**Lattice parameter b and mean nearest-neighbour distance in crystals of space group F222 that contain arsenic**

Listed below are 6 crystals of space group F222 that contain arsenic with their lattice parameter b and mean nearest-neighbour distance, as computed with PBEsol in VASP. Unlike the other columns, the mean atomic mass is obtained directly from the formula and not from the calculations.

| crystal | mean atomic mass (u) | b (Å) | mean nearest-neighbour distance (Å) |
|---|---|---|---|
| AlIn2Sb2As | 96 | 7.8461 | 2.79 |
| ScTaAl2As2 | 72 | 8.7519 | 2.68 |
| ScTaGa2As2 | 86 | 8.7575 | 2.67 |
| ScTaCd2As2 | 100 | 8.9989 | 2.78 |
| ScTaIn2As2 | 101 | 9.1188 | 2.79 |
| CdHgAs4 | 102 | 11.2399 | 2.53 |

A larger lattice parameter b tends to accompany a higher mean atomic mass, though not in every case. Contrary to this tendency, the mean atomic mass of ScTaAl2As2 (72 u) is lower than that of AlIn2Sb2As (96 u), even though the lattice parameter b of ScTaAl2As2 (8.7519 Å) is larger than that of AlIn2Sb2As (7.8461 Å). For ScTaAl2As2 8.7519 Å, ScTaGa2As2 8.7575 Å, ScTaIn2As2 9.1188 Å, which differ only in one element taken from successive periods of the same group, the lattice parameter b increases steadily. It cannot be inferred from these calculations that all of the crystals are obtainable in practice, and some have so far been proposed only theoretically.